Calculations with HSE06 in the unnamed code gave the mean nearest-neighbour distance, density and formation energy shown here. The set covers 12 crystals of space group Imm2. Mean atomic mass is a property of the formula, not an output of the calculations.

```
crystal      mean nearest-neighbour distance (Å)  mean atomic mass (u)  density (g/cm³)  formation energy (eV/atom)
InFe2Pb                                   2.7454                   108            8.893                        0.11
Ag2Au6Sn                                  2.9156                   168           15.436                       −0.04
W4Si3Ge5                                  2.6191                    99           11.411                       −0.08
VIr4W3                                    2.6090                   171           19.496                       −0.30
V3Ir4W                                    2.4909                   138           16.599                       −0.58
Al5CoPd3                                  2.4892                    57            6.753                       −0.66
ScGa2InSe6                                2.5348                    77            5.090                       −0.83
ScGa2InS6                                 2.4004                    49            3.787                       −0.97
LaSc3InN5                                 2.2358                    46            5.823                       −1.35
YSc3InN5                                  2.2639                    41            5.560                       −1.52
BaSrCa2Sb2O                               2.7986                    81            4.479                       −1.71
ScGa2InO6                                 1.9764                    40            5.833                       −2.31
```

- The density spans from 3.787 g/cm³ for ScGa2InS6 to 19.496 g/cm³ for VIr4W3.
- A higher mean atomic mass usually goes with a higher density in this table.
- BaSrCa2Sb2O goes against this. Its mean atomic mass is higher than that of ScGa2InO6 (81 u against 40 u). Yet its density is lower (4.479 g/cm³ against 5.833 g/cm³).
- The volume per atom is 29.907 Å³ for BaSrCa2Sb2O and 11.250 Å³ for ScGa2InO6. The extra room outweighs the heavier atoms. That is why BaSrCa2Sb2O is the less dense crystal.
- Only one element is swapped, moving down its group. The density shows no steady trend: ScGa2InO6 5.833 g/cm³, ScGa2InS6 3.787 g/cm³, ScGa2InSe6 5.090 g/cm³.

Not every crystal here is known to be makeable. Some exist only on paper. These calculations do not settle that question.